Crystals of two elements: calculated maximum zone-centre phonon frequency without LO shift, Young's modulus and Poisson's ratio

I ran PET-OMAD-S calculations in UPET for 17 crystals of two elements, and the table below gives the maximum zone-centre phonon frequency without LO shift, Young's modulus and Poisson's ratio that came out of them. The mean atomic mass in the table is not a result of the calculations but follows directly from the formula.

```
crystal,structure,"max. phonon at Γ, no LO shift (cm⁻¹)",Young's modulus (GPa),mean atomic mass (u),Poisson's ratio
VB2,P6/mmm,932,550.4,24.19,0.176
SiO2,Pa-3,806,543.5,20.03,0.226
RuAs4,P-1,294,176.7,80.15,0.237
Nb3Pt4,I4/mmm,228,163.7,151.29,0.379
NbCu,P4/mmm,235,144.9,78.23,0.353
ScNi,CsCl type,201,122.8,51.82,0.315
CuAg,R-3m,221,112.6,85.71,0.358
Ta5Nb,P2/m,166,75.4,166.28,0.427
PtPb,NiAs type,155,61.2,201.14,0.396
TiO2,Pnma,843,61.0,26.62,0.198
YSi2,P6/mmm,421,55.5,48.36,0.392
In6Te7,P2_1/m,180,34.9,121.70,0.319
Zr3Hf,Cu3Au type,145,34.1,113.04,0.436
K2O,rutile,269,33.3,31.40,0.284
CaCl2,Pbcn,249,27.1,36.99,0.350
LaPb3,Cu3Au type,103,24.5,190.13,0.408
TlBr,rock salt,60,18.2,142.14,0.361
```

The Poisson's ratio ranges from 0.176 for VB2 up to 0.436 for Zr3Hf. The Poisson's ratio and the mean atomic mass broadly go together here, so that a higher Poisson's ratio usually comes with a higher mean atomic mass. Not every pair fits, though. YSi2 has a Poisson's ratio of 0.392 and In6Te7 one of 0.319, so YSi2 is the one with the higher Poisson's ratio, and still its mean atomic mass of 48.36 u is lower than the 121.70 u of In6Te7. I also found CaCl2 and RuAs4 running the other way. The Poisson's ratio of CaCl2 is higher than that of RuAs4, 0.350 versus 0.237, and yet the mean atomic mass of CaCl2 is lower, at 36.99 u versus 80.15 u. Among the crystals that contain oxygen, of which there are 3, the mean Poisson's ratio comes to 0.236. The other crystals have a mean of 0.350.